Data: ionisation energy and mean nearest-neighbour distance of 7 films that contain gallium, each value calculated in the unnamed plane-wave code with PBE.

```
crystal,crystal structure,film,ionisation energy (eV),mean nearest-neighbour distance (Å)
GaIn3As4(11-20),R3m,4.3 Å,5.1,2.5540
GaAs(10-10),wurtzite,7.0 Å,5.0,2.4381
Ga3Sb2P(010),Imm2,6.3 Å,4.8,2.5065
Ga5Sb3P2(110),–,"11 Å, P at the surface",4.7,2.5333
Al2Ga2InSb5(11-20),R3m,6.7 Å,4.7,2.7029
GaIn2Sb2As(010),Cm,9.0 Å,4.7,2.6190
YGaIn2N4(010),Cm,5.4 Å,4.4,2.0300
```

Between the mean nearest-neighbour distance and the ionisation energy there is no clear relation in this data. In the table, Al2Ga2InSb5(11-20) has the largest mean nearest-neighbour distance, at 2.7029 Å, and YGaIn2N4(010) has the smallest mean nearest-neighbour distance, at 2.0300 Å.